**Calculated minimum direct gap and electron affinity of films with (11-20) faces**

The following table gathers 13 films with (11-20) faces, together with their minimum direct gap and electron affinity as calculated at the r2SCAN+D3(BJ) level in GPAW. The crystal structures used here had been relaxed beforehand with PBE.

```
crystal             crystal structure                     film  minimum direct gap (eV)  electron affinity (eV)
InN(11-20)                   wurtzite                    9.0 Å                      0.6                     4.9
AlB2AsP2(11-20)                  P3m1                    8.7 Å                      1.1                     4.6
GaIn2As3(11-20)                  P3m1                    6.4 Å                      1.1                     4.5
Al2CS(11-20)                      R3m                   13.8 Å                      1.2                     3.7
LiGaSe2(11-20)                    R3m                   12.2 Å                      1.3                     4.6
Al5Ga5As6P4(11-20)                  –   10 Å, P at the surface                      1.4                     4.4
GaAlAs2(11-20)                      –  10 Å, As at the surface                      1.4                     4.3
GaInAs2(11-20)                   P3m1                    6.3 Å                      1.5                     4.3
Ga2S3(11-20)                     R-3c                    6.2 Å                      1.6                     4.9
Ga4SbAsP2(11-20)                    –   8 Å, As at the surface                      1.6                     3.9
GaInAsP(11-20)                   P3m1                    8.3 Å                      1.7                     3.8
GaAlN2(11-20)                    P3m1                    7.9 Å                      2.5                     3.4
AlH3(11-20)                      R-3c                    4.5 Å                      3.6                     3.2
```

The 6 crystals that contain aluminium have a mean electron affinity of 3.9 eV, while the others average 4.4 eV. As a rule, though not without exceptions, the crystals whose minimum direct gap is larger are those whose electron affinity is smaller. You can see an exception in Ga2S3(11-20) and Al2CS(11-20): Ga2S3(11-20) has the larger minimum direct gap of the two, 1.6 eV compared with 1.2 eV, and still its electron affinity (4.9 eV) is larger than that of Al2CS(11-20) (3.7 eV).